Phosphorus vacancies: calculated maximum atomic spin moment and outward shift of the neighbours

We calculated the maximum atomic spin moment and outward shift of the neighbours of 12 phosphorus vacancies with PBEsol in GPAW. The results are collected in the table below.

| crystal | crystal structure | defect | max. spin moment of an atom (μB) | mean outward shift of neighbours (Å) |
|---|---|---|---|---|
| Si2P2S | Cmc2_1 | P vacancy, cell of 29 atoms | 0.17 | -0.24 |
| AlInP2 | R3m | P vacancy (next to 3 Al and 1 In), cell of 27 atoms | 0.05 | -0.14 |
| Al3InP4 | P-43m | P vacancy, cell of 31 atoms | 0.05 | -0.20 |
| B6P | R-3m | P vacancy, cell of 27 atoms | 0.22 | 0.03 |
| B2PN | P3m1 | P vacancy, cell of 35 atoms | 0.13 | -0.22 |
| LiFeP | P4/nmm | P vacancy, cell of 23 atoms | 1.59 | -0.13 |
| FePS3 | – | P vacancy, sheet, cell of 29 atoms | 0.50 | -0.39 |
| Al2AsP | R3m | P vacancy, −1% biaxial strain in the (0001) plane, cell of 27 atoms | 0.05 | -0.23 |
| FePO3 | R3m | P vacancy, cell of 39 atoms | 3.74 | 0.19 |
| NaPF6 | R-3 | P vacancy, cell of 31 atoms | 0.63 | 0.02 |
| MnP2O6 | P-31m | P vacancy, cell of 26 atoms | 2.95 | 0.15 |
| AlP | I-4m2 | P vacancy, −2% biaxial strain in the (001) plane, cell of 31 atoms | 0.04 | -0.26 |

The outward shift of the neighbours is largest for the P vacancy in FePO3, at 0.19 Å, and smallest for the P vacancy in FePS3, at -0.39 Å. Crystals with a larger outward shift of the neighbours mostly have a larger maximum atomic spin moment as well. This is a tendency, not a strict rule. The P vacancy in AlInP2 and the P vacancy in FePS3 do not follow this tendency. The P vacancy in AlInP2 has the larger outward shift of the neighbours (-0.14 Å against -0.39 Å), but its maximum atomic spin moment is smaller (0.05 μB against 0.50 μB).